## Computed net spin moment per atom and volume per atom of crystals of space group P-6m2 that contain germanium

Using VASP 6.6.1 with PBE, I obtained net spin moment per atom and volume per atom for 11 crystals of space group P-6m2 that contain germanium. These are listed in the table.

```
crystal,net moment per atom (μB),volume per atom (Å³)
ScV6GaGe5,0.0,15.4
ScCo3Rh3Ge4,0.0,14.3
Sc2Mn12GaGe11,0.9,14.2
Mn2CoCuGeSn,1.1,14.2
ScCr6AlGe5,0.0,14.1
Ru8SiGe3,0.3,14.1
LuGaFe6Ge5,0.0,13.8
Co2PdRuGe2,0.3,13.5
TiNi6SiGe5,0.1,13.2
Ga2Ni7Ge2,0.0,12.5
MgCo4Ge,0.7,12.1
```

The largest value of volume per atom in this set, 15.4 Å³, is that of ScV6GaGe5. The smallest, 12.1 Å³, is that of MgCo4Ge. The volume per atom and the net spin moment per atom do not appear to be related in any clear way here.